This table records the density, bulk modulus and Young's modulus obtained for 12 crystals of two elements. All values were calculated with r2SCAN in VASP 6.6.1.

| crystal | density (g/cm³) | bulk modulus (GPa) | Young's modulus (GPa) |
|---|---|---|---|
| WO2 (rutile) | 10.8 | 316.3 | 410.64 |
| TiPt3 (Cu3Au type) | 17.4 | 259.8 | 309.15 |
| WO (Pm-3m) | 14.2 | 324.7 | 309.11 |
| IrSi (P2_13) | 13.7 | 270.1 | 254.57 |
| ScAl3 (Cu3Au type) | 3.1 | 94.3 | 183.66 |
| HfW (Cmmm) | 16.5 | 189.8 | 171.32 |
| Ti3Sn (Cu3Au type) | 6.1 | 122.6 | 130.11 |
| LaGe3 (Cu3Au type) | 6.8 | 72.3 | 103.74 |
| NbAg3 (Fm-3m) | 10.0 | 140.0 | 96.48 |
| NiSe (P4_2/mmc) | 6.2 | 93.5 | 44.99 |
| HgTe (wurtzite) | 7.6 | 39.6 | 36.06 |
| RbAu (CsCl type) | 6.8 | 16.0 | 23.06 |

Crystals with a higher bulk modulus mostly had a higher density as well. Ti3Sn was an exception when compared with HgTe. Its bulk modulus was higher, 122.6 GPa against 39.6 GPa, and yet its density was lower, 6.1 g/cm³ against 7.6 g/cm³. Of the entries, 3 contain tungsten. Their mean density was 13.8 g/cm³, compared with 8.6 g/cm³ for the others.